The values in this table are ionisation energy and band gap for 13 films with (11-20) faces that contain arsenic, calculated in SIESTA at the PBEsol level. All structures used here come from an earlier relaxation with PBE.

```
crystal            crystal structure   film  ionisation energy (eV)  band gap (eV)
Ga3SbAsP(11-20)                 P3m1  4.1 Å                    5.14           1.49
CdHgAsI(11-20)                   R3m  6.9 Å                    5.44           1.59
Ga2In3AsP4(11-20)                R3m  4.1 Å                    5.37           1.83
AlGaAsN(11-20)                   R3m  7.1 Å                    4.84           0.79
HgAs2O6(11-20)                 P-31m  7.4 Å                    6.97           2.04
BeGeAs2(11-20)                   R3m  9.7 Å                    5.07           0.23
GaInAsN(11-20)                  P3m1  5.6 Å                    4.78           0.25
Ga5Sb3As2(11-20)                 R3m  6.4 Å                    4.74           0.24
GaInAsP(11-20)                   R3m  6.2 Å                    5.09           0.54
GaInSbAs(11-20)                  R3m  4.4 Å                    4.97           1.31
AlGa2As3(11-20)                 P3m1  4.1 Å                    5.36           1.77
Al5As4P(11-20)                   R3m  6.0 Å                    5.27           0.26
GaAlAs2(11-20)                  P3m1  8.1 Å                    5.33           1.61
```

- The highest ionisation energy in the table belongs to HgAs2O6(11-20) (6.97 eV), and the lowest to Ga5Sb3As2(11-20) (4.74 eV).
- On the whole, the band gap rises along with the ionisation energy: where the ionisation energy is higher, the band gap is usually larger too.
- Al5As4P(11-20) goes against this. Its ionisation energy is higher than that of GaInSbAs(11-20) (5.27 eV against 4.97 eV), yet its band gap is smaller (0.26 eV against 1.31 eV).
- CdHgAsI(11-20) and AlGa2As3(11-20) are another exception: CdHgAsI(11-20) has the higher ionisation energy of the two (5.44 eV against 5.36 eV), yet its band gap is smaller, at 1.59 eV compared with 1.77 eV for AlGa2As3(11-20).
- If you take only the 9 crystals that contain gallium, their mean ionisation energy is 5.07 eV. For the others it is 5.69 eV.
- Compare Ga3SbAsP(11-20) with GaInAsP(11-20): the ionisation energy is 5.14 eV versus 5.09 eV, nearly equal, but the band gap is 1.49 eV versus 0.54 eV.